Using the unnamed code with r2SCAN, we calculated the longitudinal speed of sound and density of states near the Fermi level of 15 crystals that contain silicon. Here are the numbers.

```
crystal	structure	longitudinal speed of sound (km/s)	DOS within 0.2 eV of the Fermi level (states/eV per atom)
VSi2	P6_422	9.25	0.5
Si7C	Pm	9.18	0.1
NbWSi4	Cmmm	7.54	0.2
Nb2SiC	P4/mmm	7.39	0.5
Nb4Si2CN	P-3m1	7.19	0.4
WMoSi2Ge2	P4mm	6.85	0.1
TiMoSi2Ge2	F222	6.80	0.4
Nb2SiC	P-6m2	6.75	0.4
RuSiGe	P4/nmm	6.21	0.3
ZrPtRuSi2	I-4m2	6.02	0.4
HfPdRuSi2	I-4m2	5.77	0.4
ZrHfSiB	P4/mmm	5.60	0.4
YAgSi	P-62m	5.28	0.1
SiSn	rock salt	4.49	0.5
PdSiGe	I-4m2	4.20	0.5
```

Looking at the longitudinal speed of sound, VSi2 comes out on top with 9.25 km/s, and PdSiGe comes last with 4.20 km/s. The density of states near the Fermi level does not follow the longitudinal speed of sound in any obvious way here.

For WMoSi2Ge2 the longitudinal speed of sound is 6.85 km/s and for TiMoSi2Ge2 it is 6.80 km/s, which is nearly the same. The densities of states near the Fermi level differ clearly, though, at 0.1 states/eV per atom and 0.4 states/eV per atom. The mean longitudinal speed of sound is 7.63 km/s for the group of 4 crystals that contain carbon, against 6.18 km/s outside that group.